## Table of maximum zone-centre phonon frequency without LO shift and lattice parameter a for crystals with the rock-salt structure

For 14 crystals with the rock-salt structure we computed the maximum zone-centre phonon frequency without LO shift and lattice parameter a with PBE in VASP 6.6.1, and the results are collected in the table.

| crystal | max. phonon at Γ, no LO shift (cm⁻¹) | a (Å) |
|---|---|---|
| KBr | 100.94 | 6.7087 |
| AsTe | 133.31 | 5.9348 |
| NdTe | 135.51 | 6.4444 |
| LuTe | 142.32 | 6.0421 |
| HoAs | 155.94 | 5.8300 |
| ErAs | 157.80 | 5.8304 |
| AgF | 162.97 | 5.0145 |
| SiSn | 183.28 | 5.6532 |
| SiGe | 190.21 | 5.2424 |
| AlP | 224.40 | 5.0711 |
| ZrAs | 226.62 | 5.4706 |
| ZrS | 237.22 | 5.2280 |
| CuO | 345.80 | 4.2457 |
| TiO | 388.71 | 4.2852 |

A lower maximum zone-centre phonon frequency without LO shift is usually found in the crystals with a larger lattice parameter a, although not in every case. The tendency does not hold for ZrAs and AgF. The lattice parameter a of ZrAs is larger, 5.4706 Å compared with 5.0145 Å, but its maximum zone-centre phonon frequency without LO shift, 226.62 cm⁻¹, is higher than that of AgF, 162.97 cm⁻¹. Of the crystals in the table, 3 contain tellurium. Their mean maximum zone-centre phonon frequency without LO shift is 137.05 cm⁻¹, while the others have a mean of 215.81 cm⁻¹. The maximum zone-centre phonon frequency without LO shift spans the range from 100.94 cm⁻¹ for KBr to 388.71 cm⁻¹ for TiO.